## Calculated change in volume per atom and maximum gap near the Fermi level for cadmium-doped crystals

The table below covers 15 cadmium-doped crystals and gives the change in volume per atom and maximum gap near the Fermi level of each. rVV10 calculations in the unnamed plane-wave code supply every value.

| crystal | crystal structure | defect | change in volume (%) | max. gap near the Fermi level (eV) |
|---|---|---|---|---|
| GeSb4Te7 | P-3m1 | Cd-doped, cell of 48 atoms | −0.908 | 0.272 |
| GeBi2Te4 | R-3m | Cd-doped, cell of 28 atoms | −1.414 | 0.616 |
| MoO3 | P2_1/m | Cd-doped, cell of 32 atoms | 1.760 | 1.083 |
| SrBi2O4 | C2/m | Cd-doped, cell of 28 atoms | −1.088 | 1.579 |
| Bi2Sb2Te5S | Cm | Cd-doped, cell of 30 atoms | −0.988 | 0.413 |
| GeSb4Te6S | P-3m1 | Cd-doped, cell of 48 atoms | −0.819 | 0.316 |
| GaS | R-3m | Cd-doped, cell of 28 atoms | 0.864 | 0.780 |
| Al2GaTe3 | C2/m | Cd-doped, cell of 36 atoms | 0.193 | 0.730 |
| HgCN2 | P2_1/c | Cd-doped, cell of 32 atoms | −1.971 | 1.551 |
| As2S3 | P2_1/c | Cd-doped, cell of 40 atoms | −0.127 | 1.145 |
| ZrS2 | CdI2 type | Cd-doped, cell of 27 atoms | −2.064 | 0.858 |
| SnS2 | P6_3mc | Cd-doped, cell of 54 atoms | −0.840 | 0.570 |
| GeSb2Te2Se2 | R3m | Cd-doped, cell of 28 atoms | −1.254 | 0.221 |
| Ge2Sb4Te7Se | Cm | Cd-doped, cell of 28 atoms | −1.038 | 0.227 |
| GeSe | Pnma | Cd-doped, cell of 32 atoms | 0.273 | 0.759 |

The table's largest change in volume per atom belongs to Cd-doped MoO3 (1.760 %), its smallest to Cd-doped ZrS2 (−2.064 %). In these data, the change in volume per atom does not follow the maximum gap near the Fermi level in any clear way.